# Calculated volume per atom and band gap on the k-point mesh across crystals that contain thallium

For 15 crystals that contain thallium, we calculate the volume per atom and band gap on the k-point mesh with PBE+U, running the calculations in VASP, and collect the results in the table below. A gap below 0.1 eV counts as zero.

```
crystal      structure  volume per atom (Å³)  gap on the k-point mesh (eV)
GdTl6Fe6          Immm                 18.77                           0.0
Tl2CoO4           Cmcm                 14.70                           0.0
VTlSbO4         P4_322                 16.35                           0.0
NaTl2NiF6        Fm-3m                 14.86                           0.0
TlCo5F12          Cmmm                 13.15                           0.0
CsCrTlO3          Cmcm                 20.65                           1.0
Na5TlFeO4           Cc                 15.38                           1.4
Na4Tl2Fe3O6       C2/c                 15.95                           1.4
V2TlPbF9          C2/c                 15.46                           2.0
MnTl2Ge2O6        Fdd2                 17.95                           2.4
V2Tl3BiO8        P-3m1                 17.59                           2.4
KVTl2F6            P-1                 18.58                           2.5
MgTl2FeF7         Imma                 15.93                           2.8
Mn2Tl3F7        I4/mmm                 17.49                           3.2
AlTl2NiF7         Imma                 15.05                           3.4
```

The volume per atom ranges from 13.15 Å³ for TlCo5F12 up to 20.65 Å³ for CsCrTlO3. In these crystals, the band gap on the k-point mesh does not follow the volume per atom in any clear way. With a volume per atom of 15.95 Å³ against 15.93 Å³, Na4Tl2Fe3O6 and MgTl2FeF7 look alike, yet their band gaps on the k-point mesh differ clearly: 1.4 eV for Na4Tl2Fe3O6, 2.8 eV for MgTl2FeF7.